Data on band gap, mean nearest-neighbour distance and surface energy for films that contain oxygen

Calculations with PBEsol in SIESTA supplied the band gap, mean nearest-neighbour distance and surface energy shown here for 13 films that contain oxygen.

```
crystal      crystal structure    film  band gap (eV)  mean nearest-neighbour distance (Å)  surface energy (J/m²)
CsCuO(100)                Cmcm   8.9 Å          0.962                               2.2089                   0.32
ZnO(10-10)            wurtzite   5.6 Å          1.570                               1.8847                   1.18
HfO2(010)               P2_1/c   7.7 Å          2.318                               2.0033                   2.79
CdO(001)             rock salt  16.5 Å          0.000                               2.3455                   0.86
WO2(100)                rutile   7.5 Å          0.000                               1.9388                   1.99
Lu2O3(0001)              P-3m1   5.6 Å          3.302                               2.2281                   0.99
Ta2O5(001)                C2/m   6.9 Å          2.428                               1.9072                   0.68
LiGaO2(001)           I4_1/amd   8.5 Å          1.283                               1.9854                   1.29
Nb2O5(010)                Pmmn  13.0 Å          0.972                               1.8757                   0.79
YClO(100)               P4/nmm   9.8 Å          4.487                               2.4148                   0.94
GeO2(0001)              P3_121   9.5 Å          3.204                               1.7630                   0.93
ZrHfO4(010)               Cmmm  10.4 Å          2.793                               2.0217                   1.26
MgZnO2(110)             P4/mmm  12.6 Å          1.513                               2.1161                   1.08
```

- At 2.4148 Å, the mean nearest-neighbour distance of YClO(100) is the largest listed. GeO2(0001) sits at the other end with 1.7630 Å.
- In this set, knowing the mean nearest-neighbour distance of a crystal says little about its band gap.
- Close in mean nearest-neighbour distance, at 2.2089 Å and 2.2281 Å, the crystals CsCuO(100) and Lu2O3(0001) still differ markedly in band gap, with 0.962 eV and 3.302 eV.